The table lists mean nearest-neighbour distance and bulk modulus for 8 crystals that contain gallium. All values were calculated with PBE+D3(BJ) in CP2K 2026.2.

| crystal | structure | mean nearest-neighbour distance (Å) | bulk modulus (GPa) |
|---|---|---|---|
| Al2GaInP4 | R3m | 2.3771 | 80 |
| Ga2SbP | P-4m2 | 2.4741 | 62 |
| Ga4SbAs3 | P-43m | 2.5080 | 61 |
| AlGaSbAs | Pmm2 | 2.5338 | 60 |
| Al2GaInSb2As2 | Fmm2 | 2.5580 | 57 |
| Al2GaSb3 | I-4m2 | 2.6647 | 53 |
| GaInSb2 | I-42d | 2.7133 | 46 |
| GaIn2Sb3 | I-4m2 | 2.7651 | 44 |

Ranking by the mean nearest-neighbour distance turns the ranking by the bulk modulus exactly upside down.